## Results for crystals of space group I2_12_12_1: band gap, lattice parameter a, transverse speed of sound and lattice parameter b

The following table holds calculated values of the band gap, lattice parameter a, transverse speed of sound and lattice parameter b for 7 crystals of space group I2_12_12_1. The calculations were done with r2SCAN in the unnamed code.

```
crystal   band gap (eV)   a (Å)  transverse speed of sound (km/s)  b (Å)
SbNO              1.594  5.3197                              1.66  5.834
CdAsP             0.824  4.5965                              2.23  7.626
MgSiSbAs          1.020  6.0770                              2.63  6.217
AsNO              2.859  4.7812                              2.78  5.083
ZnGeSbP           0.378  5.7257                              2.82  5.805
AlGaAsP           1.791  5.5707                              3.59  5.571
PNO               5.811  4.4465                              4.68  4.773
```

Where the lattice parameter b is larger, the transverse speed of sound is mostly lower. This does not hold for CdAsP and SbNO. The lattice parameter b of CdAsP is larger (7.626 Å against 5.834 Å), but its transverse speed of sound is higher, at 2.23 km/s against 1.66 km/s. Of all crystals listed, PNO has the highest transverse speed of sound, at 4.68 km/s, and SbNO the lowest, at 1.66 km/s. A mean transverse speed of sound of 3.33 km/s is found for the 4 crystals that contain phosphorus, compared with 2.36 km/s for the rest.